# Calculated mean nearest-neighbour distance and longitudinal speed of sound of crystals that contain arsenic

The 11 crystals that contain arsenic in the table below are compared by their mean nearest-neighbour distance and longitudinal speed of sound, which were computed with GPAW at the PBEsol level.

| crystal | mean nearest-neighbour distance (Å) | longitudinal speed of sound (km/s) |
|---|---|---|
| GaAl3As4 (Pmm2) | 2.46 | 5.551 |
| NaAs (P2_12_12_1) | 2.71 | 3.291 |
| Al6AsP5 (Cm) | 2.38 | 7.442 |
| Al2BAsP2 (I-4m2) | 2.23 | 7.368 |
| AlGaBiAs (I2_12_12_1) | 2.54 | 4.034 |
| BAs (zinc blende) | 2.07 | 7.734 |
| ZnGeAsP (I2_12_12_1) | 2.37 | 5.327 |
| Cd2SiGeAs4 (I-4) | 2.44 | 4.454 |
| LiAsSe2 (C2/m) | 2.49 | 3.411 |
| TaAs (WC type) | 2.61 | 5.229 |
| MgCdGe2As4 (I-4) | 2.49 | 4.424 |

The longitudinal speed of sound and the mean nearest-neighbour distance appear to be inversely linked, since a higher longitudinal speed of sound generally comes with a smaller mean nearest-neighbour distance in this set. An example that breaks the trend is TaAs, whose longitudinal speed of sound of 5.229 km/s is higher than the 3.411 km/s of LiAsSe2, but whose mean nearest-neighbour distance of 2.61 Å is larger than the 2.49 Å of LiAsSe2.